### Crystals of space group Amm2: formation energy and mean nearest-neighbour distance

We collect here the formation energy and mean nearest-neighbour distance of 9 crystals of space group Amm2. r2SCAN calculations in VASP provide every value.

```
crystal,formation energy (eV/atom),mean nearest-neighbour distance (Å)
Al3NiPtMo,-0.600,2.6003
Si12GeSnC10,-0.019,1.9436
Pd5PtGe3,-0.521,2.5194
Hf3Nb5C2N6,-1.387,2.1989
CrW2CN2,-0.318,2.1348
ZrHfTi6N8,-1.949,2.1310
NiCu5Sn2,0.000,2.5774
Ta3W2N5,-0.881,2.2111
Cu4SeS,-0.143,2.2430
```

In this set, the formation energy does not follow the mean nearest-neighbour distance in any recognizable way. The 4 crystals that contain nitrogen have a mean formation energy of −1.134 eV/atom, the others one of −0.257 eV/atom. ZrHfTi6N8 has the lowest formation energy of the set and NiCu5Sn2 the highest, with −1.949 eV/atom and 0.000 eV/atom.